## Electronic permittivity, minimum direct gap, density and birefringence of crystals that contain sodium

The table below gives the electronic permittivity, minimum direct gap, density and birefringence for 10 crystals that contain sodium. All numbers come from LDA calculations run in VASP.

```
crystal               electronic relative permittivity  minimum direct gap (eV)  density (g/cm³)  birefringence, extraordinary less ordinary index
Na2CdSe2O6 (R-3m)                                3.333                      3.9             4.45                                           -0.2209
NaLi2As (Heusler)                                7.755                      1.8             3.01                                            0.0000
NaAlO2 (R-3m)                                    2.944                      5.3             3.71                                           -0.0583
NaI (CsCl type)                                  3.984                      2.4             4.15                                            0.0000
Cs2NaYF6 (Fm-3m)                                 2.436                      7.4             4.82                                            0.0000
NaICl2 (R-3m)                                    4.088                      2.2             3.36                                            0.6616
Na2Se (antifluorite)                             4.014                      2.0             2.83                                            0.0000
KNaH2 (P4/mmm)                                   3.239                      2.4             1.55                                           -0.0167
NaBiF4 (R-3m)                                    2.838                      4.4             6.06                                           -0.0325
NaLaO2 (R-3m)                                    3.893                      4.4             5.27                                           -0.2583
```

In most cases, a larger minimum direct gap goes with a lower electronic permittivity. One exception can be seen when NaLaO2 is compared with KNaH2. NaLaO2 has the larger minimum direct gap, 4.4 eV against 2.4 eV. But its electronic permittivity is higher, 3.893 against 3.239. With LDA, volumes tend to be slightly too small. The densities then tend to be slightly too large.